For 9 crystals of space group Imma we compute the formation energy, mean nearest-neighbour distance and density of states near the Fermi level with LDA in VASP 6.6.1. The table gives the values.

```
crystal  formation energy (eV/atom)  mean nearest-neighbour distance (Å)  DOS within 0.2 eV of the Fermi level (states/eV per atom)
AgPtPb                        0.020                               2.8041                                                      0.646
HgPtPb                       -0.068                               2.7986                                                      0.415
MgCuAg                       -0.106                               2.6305                                                      0.383
MgCuHg                       -0.109                               2.6717                                                      0.315
CdPtPb                       -0.156                               2.7854                                                      0.377
MgZnCu                       -0.215                               2.5968                                                      0.231
InPtPb                       -0.243                               2.7842                                                      0.268
AlPtPb                       -0.364                               2.7041                                                      0.251
MgPtPb                       -0.424                               2.7429                                                      0.341
```

Among the crystals, AgPtPb reaches the largest mean nearest-neighbour distance with 2.8041 Å, while MgZnCu shows the smallest mean nearest-neighbour distance with 2.5968 Å. Sorting by density of states near the Fermi level, we find that the mean nearest-neighbour distance mostly rises along with it. A case that does not fit is the comparison of MgCuAg (density of states near the Fermi level 0.383 states/eV per atom, mean nearest-neighbour distance 2.6305 Å) with InPtPb (density of states near the Fermi level 0.268 states/eV per atom, mean nearest-neighbour distance 2.7842 Å), where the higher density of states near the Fermi level is accompanied by a smaller mean nearest-neighbour distance.